### Crystals that contain platinum: Poisson's ratio, elastic constant C13 and Young's modulus

For 11 crystals that contain platinum, we calculated the Poisson's ratio, elastic constant C13 and Young's modulus with SevenNet-0 in SevenNet, and the results are gathered in the table below.

| crystal | structure | Poisson's ratio | C13 (GPa) | Young's modulus (GPa) |
|---|---|---|---|---|
| K2PtC2 | P-3m1 | 0.3055 | 7 | 36.1 |
| MnCo6Pt | P4/mmm | 0.3535 | 139 | 145.9 |
| Ni2PdPt | I4/mmm | 0.3735 | 197 | 159.6 |
| FeNi6Pt | P4/mmm | 0.3755 | 192 | 157.8 |
| HoPtBi | P4_2/mmc | 0.3934 | 76 | 58.4 |
| Al2CoPtRu2 | P4mm | 0.3985 | 186 | 120.5 |
| SrPt6B2 | P6/mmm | 0.4029 | 106 | 88.8 |
| NbPt6Mo | P-6m2 | 0.4042 | 204 | 138.5 |
| BeNiPt2 | P4/mmm | 0.4045 | 229 | 141.8 |
| MgCdPt4 | P-6 | 0.4101 | 138 | 84.5 |
| Mn3Ni2Pt3 | P4mm | 0.4211 | 215 | 104.4 |

There is a general tendency for the Young's modulus to be higher in crystals whose elastic constant C13 is higher. An exception appears with Mn3Ni2Pt3 and MnCo6Pt. The Young's modulus of Mn3Ni2Pt3 is lower (104.4 GPa, against 145.9 GPa for MnCo6Pt), even though Mn3Ni2Pt3 has the higher elastic constant C13 (215 GPa, against 139 GPa). BeNiPt2 and Ni2PdPt form a further exception. The elastic constant C13 of BeNiPt2 is higher (229 GPa against 197 GPa for Ni2PdPt), while the Young's modulus of BeNiPt2 is lower, with 141.8 GPa against 159.6 GPa.